Below are minimum optical phonon frequency, formation energy and volume per atom for 13 crystals that contain arsenic. They come from calculations with PET-OMAD-S, carried out in UPET 0.3.1.

\begin{tabular}{lrrr}
\hline
crystal & min. optical phonon at Γ (cm⁻¹) & formation energy (eV/atom) & volume per atom (Å³) \\
\hline
WMoAs2P2 (Cm) & 148.3 & -0.33 & 15.616 \\
Ga2BAs2P (Imm2) & 76.2 & -0.15 & 18.328 \\
InB5Sb5As (Cm) & 49.2 & 0.39 & 19.209 \\
SrAg4SbAs (R3m) & 50.3 & -0.31 & 21.240 \\
Sc4Sb2AsP (P2/m) & 84.4 & -1.22 & 21.491 \\
BaCaMg4As4 (P2/m) & 82.3 & -0.93 & 24.809 \\
In5AsP4 (Cm) & 53.1 & -0.20 & 25.944 \\
AlGaBiAs (I2\_12\_12\_1) & 43.4 & -0.11 & 26.881 \\
Ga2InBiAs2 (P3m1) & 32.5 & -0.12 & 27.412 \\
AlInSbAs3 (Imm2) & -29.8 & 0.02 & 28.026 \\
GaIn2SbAs2 (I-4m2) & 39.9 & -0.15 & 28.299 \\
K2GeAs2 (Ibam) & 61.3 & -0.38 & 30.269 \\
SiGeAs8C4 (P-43m) & -168.2 & 1.75 & 69.945 \\
\hline
\end{tabular}

In most pairs of crystals, the one with the higher minimum optical phonon frequency has the lower formation energy. For InB5Sb5As and Ga2InBiAs2 the order is different: InB5Sb5As has the higher minimum optical phonon frequency (49.2 cm⁻¹ versus 32.5 cm⁻¹), while its formation energy (0.39 eV/atom) is higher than that of Ga2InBiAs2 (-0.12 eV/atom).

In the phonon table, a negative frequency stands for an imaginary one. An imaginary frequency means that the structure is not stable in this form.